The formation energies of crystals that contain antimony

Below are calculated values for 9 crystals that contain antimony. The table gives the formation energies, computed with r2SCAN+SOC in the unnamed code. The mean atomic mass is not a result of the calculations. It follows from the formula.

| crystal | mean atomic mass (u) | formation energy (eV/atom) |
|---|---|---|
| Ga3SbN4 (P3m1) | 48.37 | −0.162 |
| Lu3Sb2S (P-3m1) | 133.41 | −1.467 |
| In7Au4Sb (P-43m) | 142.78 | −0.283 |
| LaPdBiSb (P4/nmm) | 144.02 | −0.939 |
| Sc3Sb2S (P-3m1) | 68.41 | −1.424 |
| InAgAu2Sb (P3m1) | 147.68 | −0.047 |
| InSb (wurtzite) | 118.29 | −0.238 |
| Al2InSb2As (Cm) | 81.20 | −0.334 |
| Ga3InSb2AsP (Cm) | 84.18 | −0.299 |

Across these crystals, the formation energy says little about the mean atomic mass. The formation energy ranges from −1.467 eV/atom for Lu3Sb2S to −0.047 eV/atom for InAgAu2Sb. Of the crystals in the table, 5 contain indium. They average −0.240 eV/atom in formation energy. The remaining crystals average −0.998 eV/atom. Not every crystal here is known to exist. Some are only hypothetical, and the calculations cannot tell which can be made.